For this report I calculated the formation energy, transverse speed of sound and longitudinal speed of sound of 10 crystals that contain iron, using PET-OMat-S in UPET, and the results are gathered in the table below.

\begin{tabular}{lrrr}
\hline
crystal & formation energy (eV/atom) & transverse speed of sound (km/s) & longitudinal speed of sound (km/s) \\
\hline
FeNi2Pt (Pmmm) & -0.1084 & 2.55 & 4.89 \\
Fe2NiCu4Pt (Amm2) & 0.0221 & 2.30 & 4.72 \\
Al3Ga3Fe2 (P2/m) & -0.2775 & 3.69 & 6.26 \\
Fe4Ni2PdPt (P4/mmm) & -0.1058 & 2.84 & 5.10 \\
FeRuSb4 (P2\_12\_12) & -0.1121 & 2.84 & 4.75 \\
VFe (CsCl type) & -0.1265 & 2.71 & 6.13 \\
FeCoCuPd (Pmmm) & 0.0353 & 2.64 & 5.15 \\
Fe3Au (Cu3Au type) & 0.1255 & 1.86 & 3.99 \\
NbFeBi (half-Heusler) & 0.0803 & 2.51 & 4.90 \\
FeCoRuGe (R-3m) & -0.1394 & 2.71 & 5.54 \\
\hline
\end{tabular}

Fe3Au comes out with the highest formation energy in the table, 0.1255 eV/atom, whilst Al3Ga3Fe2 has the lowest formation energy, -0.2775 eV/atom. Broadly speaking, the formation energy falls as the transverse speed of sound rises, though there are some exceptions.

One exception concerns Fe4Ni2PdPt and VFe. The transverse speed of sound is higher for Fe4Ni2PdPt (2.84 km/s) than for VFe (2.71 km/s), while the formation energy of Fe4Ni2PdPt, at -0.1058 eV/atom, is higher than that of VFe, at -0.1265 eV/atom. With nearly equal transverse speed of sound, 2.55 km/s for FeNi2Pt and 2.51 km/s for NbFeBi, the two crystals still have a clearly different formation energy, -0.1084 eV/atom and 0.0803 eV/atom.

The calculations say nothing about whether all these crystals can be made, and a number of them exist only on paper.